### Calculated maximum atomic spin moment and Fermi velocity of crystals of two elements

For 8 crystals of two elements, the maximum atomic spin moment and Fermi velocity given below were calculated with PBEsol using VASP. The crystal structures were relaxed beforehand with PBE.

\begin{tabular}{lrr}
\hline
crystal & max. spin moment of an atom (μB) & mean Fermi velocity (×10⁵ m/s) \\
\hline
TiIn (WC type) & 0.31 & 2.6 \\
Co3Cu (C2/m) & 1.66 & 2.7 \\
Ag2Ru (antifluorite) & 1.69 & 2.7 \\
FeGe (NiAs type) & 1.73 & 3.1 \\
MnNi3 (Pmmm) & 3.26 & 2.0 \\
CoRh (WC type) & 1.94 & 3.5 \\
RuMo (CsCl type) & 0.31 & 3.3 \\
FeCo (CsCl type) & 2.77 & 3.4 \\
\hline
\end{tabular}

The maximum atomic spin moment of these crystals shows no clear dependence on their Fermi velocity.